The table below lists electron affinity, minimum direct gap and ionisation energy for 6 sheets that contain hydrogen. All values are calculated, using r2SCAN+D3(BJ) in the unnamed code.

| crystal | form | electron affinity (eV) | minimum direct gap (eV) | ionisation energy (eV) |
|---|---|---|---|---|
| CaHBr | 3 layers | 2.517 | 4.65 | 7.15 |
| AlHO2 | 4 layers | 0.705 | 5.28 | 5.98 |
| GaHO2 | single layer | 2.622 | 3.44 | 6.01 |
| LiHO | 3 layers | 0.607 | 4.64 | 5.25 |
| MgAl2H8 | 3 layers | 2.863 | 5.54 | 8.13 |
| ZnH2O2 | 3 layers | 0.968 | 3.03 | 3.97 |

There is a rough trend. A larger electron affinity mostly comes with a higher ionisation energy. The trend breaks for GaHO2 and CaHBr. Their electron affinities are 2.622 eV and 2.517 eV, their ionisation energies 6.01 eV and 7.15 eV. So GaHO2 has the larger electron affinity but a lower ionisation energy.